**Iron-doped crystals: maximum gap near the Fermi level and maximum atomic spin moment**

The maximum gap near the Fermi level and maximum atomic spin moment of 10 iron-doped crystals were computed with PBEsol in VASP. The table collects the results.

```
crystal,crystal structure,defect,max. gap near the Fermi level (eV),max. spin moment of an atom (μB)
HfSiO4,P2_1,"Fe-doped, cell of 24 atoms",1.301,3.0
Si2GeN4,Pm,"Fe-doped, cell of 28 atoms",1.240,3.0
Mg3BN3,P6_3/mmc,"Fe-doped, cell of 42 atoms",1.201,3.3
LaAlO3,R-3c,"Fe-doped, cell of 40 atoms",1.168,0.9
ScAl2N3,P6_3mc,"Fe-doped, cell of 36 atoms",0.914,3.5
Ta2NiO6,P4_2/mnm,"Fe-doped, cell of 36 atoms",0.623,3.7
GeO2,P4_2/mnm,"Fe-doped, cell of 24 atoms",0.437,1.6
BaSrTi2O6,P4mm,"Fe-doped, cell of 40 atoms",0.393,1.6
AlGaIn2N4,P2_1,"Fe-doped, cell of 32 atoms",0.381,3.7
PtS,P4_2/mmc,"Fe-doped, cell of 32 atoms",0.223,2.0
```

Across the table, the maximum atomic spin moment does not predict the maximum gap near the Fermi level in any clear way. Crystals that contain nitrogen (4 of them) have a mean maximum atomic spin moment of 3.4 μB, compared with 2.1 μB for the others.